Calculations with PBEsol in VASP give the elastic constant C44 and volume per atom of the 16 crystals of space group R3m that contain sulfur shown in the table.

| crystal | C44 (GPa) | volume per atom (Å³) |
|---|---|---|
| Zn3Cd2Te2S3 | 16.28 | 24.764 |
| Li3VTe3S | 7.64 | 30.523 |
| Zn3Cd2Se2S3 | 19.36 | 22.624 |
| Li3SbTe3S | 5.51 | 33.038 |
| GePbSeS | 19.80 | 23.639 |
| Cd3HgSe3S | 13.28 | 27.523 |
| MgSnSeS | 39.29 | 22.225 |
| ZnCdSeS | 18.79 | 23.502 |
| ZnInPS | 27.16 | 22.555 |
| MgHg3Se2S2 | 13.06 | 26.479 |
| TlCdSbS | 13.00 | 30.790 |
| Zn4CdS5 | 24.30 | 20.279 |
| Be3CdSeS3 | 31.86 | 17.127 |
| B2CS | 157.59 | 8.928 |
| Be3CdSe3S | 32.39 | 18.768 |
| Na2Li2SeS | 17.12 | 20.729 |

Reading down the elastic constant C44 column, the highest value is that of B2CS, 157.59 GPa, and the lowest value is that of Li3SbTe3S, 5.51 GPa. A higher elastic constant C44 mostly goes with a smaller volume per atom in this table. Compare GePbSeS and Na2Li2SeS: the elastic constant C44 is 19.80 GPa for GePbSeS and 17.12 GPa for Na2Li2SeS, so GePbSeS has the higher elastic constant C44. Its volume per atom, however, is larger: 23.639 Å³ against 20.729 Å³.

Whether every crystal in the list can be made is not decided by such calculations. Some of them are purely hypothetical.